### Change in volume per atom, distance to the site's neighbours and density of states near the Fermi level in point defects in crystals that contain yttrium, computed values

Each row is one of 6 point defects in crystals that contain yttrium. The columns give the change in volume per atom, distance to the site's neighbours and density of states near the Fermi level. These are calculated values (PBEsol, GPAW).

```
crystal,crystal structure,defect,change in volume (%),mean distance to neighbours (Å),DOS within 0.4 eV of the Fermi level (states/eV per atom)
YP,rock salt,6.25% Zr,-1.41,2.7052,0.138
YSc2N3,Fmmm,"25% Zr, −2.25% biaxial strain in the (110) plane",-0.07,2.2632,0.121
Y5Si3,P6_3/mcm,8.33% Bi,1.36,3.2526,0.683
YAl3,Cu3Au type,25% Ca,0.59,2.9983,0.316
YAs,rock salt,"Sb-doped, cell of 32 atoms",1.26,2.9630,0.126
YRh2,cubic Laves,25% La,1.66,3.1582,0.698
```

Crystals with a higher density of states near the Fermi level tend to have a larger distance to the site's neighbours as well. Not all crystals follow it. YP with 6.25% Zr has a higher density of states near the Fermi level than Sb-doped YAs, 0.138 states/eV per atom versus 0.126 states/eV per atom. Its distance to the site's neighbours, however, is smaller: 2.7052 Å versus 2.9630 Å. YSc2N3 with 25% Zr has the lowest density of states near the Fermi level of all entries. YRh2 with 25% La has the highest density of states near the Fermi level.